Using r2SCAN in GPAW, the defect formation energy and maximum gap near the Fermi level were calculated for 7 oxygen interstitials, and these values make up the table below.

| crystal | crystal structure | defect | defect formation energy (eV) | max. gap near the Fermi level (eV) |
|---|---|---|---|---|
| YAuO2 | P6_3/mmc | O interstitial, cell of 33 atoms | 0.204 | 1.094 |
| ZnCdTe2 | P-4m2 | O interstitial, cell of 33 atoms | -0.445 | 1.430 |
| BaTiO3 | Pm | O interstitial, cell of 31 atoms | 1.935 | 2.284 |
| ZrHf2TiO8 | I-42m | O interstitial, cell of 25 atoms | 1.949 | 3.492 |
| SrSiO3 | cubic perovskite | O interstitial, cell of 41 atoms | 3.375 | 4.268 |
| Si3SnO8 | Cmmm | O interstitial, cell of 25 atoms | 3.016 | 4.496 |
| HfGeO4 | I4_1/a | O interstitial, cell of 25 atoms | 2.556 | 4.838 |

At 3.375 eV, the defect formation energy of the O interstitial in SrSiO3 is the highest in the table, whereas the O interstitial in ZnCdTe2 has the lowest defect formation energy, with -0.445 eV. There is a tendency in the table for a larger maximum gap near the Fermi level to go together with a higher defect formation energy, even if not every crystal fits it. Not all crystals fit this pattern, as the case of the O interstitial in HfGeO4 and the O interstitial in SrSiO3 shows: the maximum gap near the Fermi level of the O interstitial in HfGeO4 is larger (4.838 eV against 4.268 eV), while its defect formation energy is lower (2.556 eV against 3.375 eV). Here the defects are neutral, with energies calculated for the exchange of atoms with the pure elements.